The table below gives the elastic constant C11 and volume per atom of 7 crystals of two elements, all calculated with r2SCAN+D3(BJ) in GPAW 26.7.0.

| crystal | C11 (GPa) | volume per atom (Å³) |
|---|---|---|
| SnI4 (P-43m) | 9 | 46.706 |
| SnBr4 (P-43m) | 10 | 36.303 |
| HgBr (I4/mmm) | 21 | 30.366 |
| CsCl (CsCl type) | 39 | 34.442 |
| Li3Pb (Fm-3m) | 40 | 17.882 |
| LiHg (CsCl type) | 52 | 17.577 |
| LiAu (CsCl type) | 65 | 14.546 |

The volume per atom is largest for SnI4 and smallest for LiAu, the two values being 46.706 Å³ and 14.546 Å³. As a rule, though not without exceptions, the crystals whose volume per atom is larger have the lower elastic constant C11.

One exception is CsCl: its volume per atom of 34.442 Å³ is larger than the 30.366 Å³ of HgBr, but its elastic constant C11, 39 GPa, is higher than that of HgBr, 21 GPa. Averaged over the 3 crystals that contain lithium, the volume per atom is 16.668 Å³. The remaining crystals average 36.954 Å³.